### Distance to the site's neighbours and density of states near the Fermi level for a set of fluorine-doped crystals

We calculate the distance to the site's neighbours and density of states near the Fermi level of 12 fluorine-doped crystals with r2SCAN, using VASP, and collect the values in the table below.

```
crystal    crystal structure                     defect  mean distance to neighbours (Å)  DOS within 0.4 eV of the Fermi level (states/eV per atom)
RhO2                P4_2/mnm  F-doped, cell of 24 atoms                           2.0660                                                      0.544
IrO2                P4_2/mnm  F-doped, cell of 24 atoms                           2.0869                                                      0.463
SrPd3O4                Pm-3n  F-doped, cell of 32 atoms                           2.1775                                                      0.204
Ti8N5                  P-4m2  F-doped, cell of 26 atoms                           2.2131                                                      0.595
TaNbN                   P31m  F-doped, cell of 27 atoms                           2.2712                                                      0.439
TiMoCN                  P3m1  F-doped, cell of 32 atoms                           2.3215                                                      0.454
MoN                 P6_3/mmc  F-doped, cell of 32 atoms                           2.3762                                                      0.438
W3MoN4                 P-6m2  F-doped, cell of 24 atoms                           2.3859                                                      0.412
Zr2Ti2CN3               R-3m  F-doped, cell of 32 atoms                           2.3879                                                      0.325
HfWC                    P3m1  F-doped, cell of 27 atoms                           2.3891                                                      0.410
HfC                rock salt  F-doped, cell of 32 atoms                           2.4484                                                      0.177
CdO                rock salt  F-doped, cell of 32 atoms                           2.4505                                                      0.036
```

F-doped CdO has the largest distance to the site's neighbours in the table, 2.4505 Å, and F-doped RhO2 has the smallest, 2.0660 Å. In most cases, a crystal with a higher density of states near the Fermi level has a smaller distance to the site's neighbours. Compared with F-doped SrPd3O4, F-doped MoN has a higher density of states near the Fermi level, 0.438 states/eV per atom against 0.204 states/eV per atom, but a distance to the site's neighbours that is larger, 2.3762 Å against 2.1775 Å. F-doped Ti8N5 and F-doped IrO2 form a further exception: F-doped Ti8N5 has the higher density of states near the Fermi level (0.595 states/eV per atom against 0.463 states/eV per atom), yet its distance to the site's neighbours of 2.2131 Å is larger than the 2.0869 Å of F-doped IrO2. Of the crystals in the table, 4 contain oxygen. Their mean distance to the site's neighbours is 2.1952 Å, that of the others 2.3492 Å.